**Crystals of two elements: density and volume per atom**

Calculated values, rMS-RPBEl in VASP: density and volume per atom for 11 crystals of two elements, one row per crystal. Unlike the other columns, the mean atomic mass is not computed but read off the formula.

```
crystal,structure,density (g/cm³),volume per atom (Å³),mean atomic mass (u)
GdZn,CsCl type,8.0,23.16,111
PbF2,fluorite,7.5,18.16,82
PtGe2,fluorite,10.4,18.05,113
PtSi2,fluorite,8.7,15.99,84
HgO,rock salt,12.1,14.85,108
PdSi,Pnma,7.6,14.68,67
WSi2,I4/mmm,9.9,13.47,80
Cu2O,antifluorite,7.0,11.28,48
TaC,rock salt,14.4,11.10,96
MnSi,CsCl type,6.5,10.68,42
RuO2,rutile,6.9,10.62,44
```

GdZn has the largest volume per atom in the table (23.16 Å³), and RuO2 has the smallest volume per atom (10.62 Å³). As a rough rule, a larger volume per atom comes with a higher mean atomic mass in these crystals. PbF2 and HgO do not fit the trend: volume per atom 18.16 Å³ against 14.85 Å³, yet mean atomic mass 82 u against 108 u, so the mean atomic mass of PbF2 is lower. The volume per atom hardly separates HgO from PdSi (14.85 Å³ against 14.68 Å³), while the mean atomic mass does: 108 u against 67 u. Taking only the 3 crystals that contain oxygen, I get a mean volume per atom of 12.25 Å³. The others give 15.66 Å³.